Computed values of volume per atom and density for crystals of space group I4/mmm

Calculations with rVV10 in VASP yield the volume per atom and density of 12 crystals of space group I4/mmm, which the table collects. Unlike the other columns, the mean atomic mass is taken from the formula, not from the calculations.

| crystal | mean atomic mass (u) | volume per atom (Å³) | density (g/cm³) |
|---|---|---|---|
| Tl4BiSb3 | 174.0 | 31.766 | 9.1 |
| PbSe | 143.1 | 30.583 | 7.8 |
| Sn | 118.7 | 28.967 | 6.8 |
| InAg4Sn2Sb | 113.2 | 25.098 | 7.5 |
| Hf2CS2 | 86.6 | 20.733 | 6.9 |
| Al2Pt | 83.0 | 15.622 | 8.8 |
| ZnPb2F6 | 66.0 | 14.234 | 7.7 |
| Zr2CS2 | 51.7 | 21.075 | 4.1 |
| Al2Ru | 51.7 | 14.167 | 6.1 |
| Al2Mo | 50.0 | 15.569 | 5.3 |
| Al2Cu | 39.2 | 14.715 | 4.4 |
| Ti2CS2 | 34.4 | 17.895 | 3.2 |

Crystals with a larger volume per atom tend to have a higher mean atomic mass as well, though not without exception. The tendency does not hold for Ti2CS2 and ZnPb2F6. Although Ti2CS2 has a larger volume per atom (17.895 Å³, compared with 14.234 Å³), its mean atomic mass is lower: 34.4 u against 66.0 u. The 4 crystals that contain aluminium have a mean volume per atom of 15.018 Å³, the others one of 23.794 Å³. Of the crystals in the table, Tl4BiSb3 has the largest volume per atom, 31.766 Å³, and Al2Ru the smallest volume per atom, 14.167 Å³.